**Density, formation energy and lattice parameter a, computed for crystals of space group P3m1 that contain sulfur**

So what's in the table: 18 crystals of space group P3m1 that contain sulfur, with density, formation energy and lattice parameter a for each, worked out using PBE+D3(BJ) in VASP 6.6.1.

```
crystal      density (g/cm³)  formation energy (eV/atom)  a (Å)
AlAuSeS                 5.98                       -0.37  4.053
AlGa3Te2SeS             4.71                       -0.42  3.888
ZnSnS3                  4.19                       -0.54  3.767
GaInS2                  4.36                       -0.62  3.725
Al2SeS                  2.99                       -0.78  3.636
Ga8SeS7                 4.09                       -0.70  3.610
Pt4TeSe3S4              9.07                        0.04  3.531
TiVTe2S2                5.52                       -0.79  3.414
Ti2W2Se5S3              6.79                       -0.88  3.303
NbReSeS3                6.80                       -0.70  3.292
TaWSe2S2                8.41                       -0.85  3.286
ReTeS                   9.52                       -0.07  3.278
Ti2NbMoS8               4.13                       -1.16  3.260
TiWSeS3                 6.13                       -1.00  3.255
TiNbW2S8                5.92                       -1.07  3.221
NbW3SeS7                7.29                       -0.94  3.201
NbV2ReS8                5.17                       -0.88  3.195
V2Mo2Se3S5              5.36                       -0.88  3.194
```

There's a general trend here: the larger the lattice parameter a, the higher the formation energy, more or less. One exception is Al2SeS against ReTeS: Al2SeS has the larger lattice parameter a (3.636 Å versus 3.278 Å), but its formation energy is lower, -0.78 eV/atom versus -0.07 eV/atom. The range of lattice parameter a runs from 3.194 Å for V2Mo2Se3S5 up to 4.053 Å for AlAuSeS. Take the 3 crystals that contain aluminium: mean lattice parameter a 3.859 Å. The others: mean lattice parameter a 3.369 Å. Ti2W2Se5S3 and ReTeS have nearly the same lattice parameter a, 3.303 Å and 3.278 Å, but their formation energy differs clearly: -0.88 eV/atom against -0.07 eV/atom.

The calculations say nothing about whether each of these crystals can be made, and some of them exist only on paper.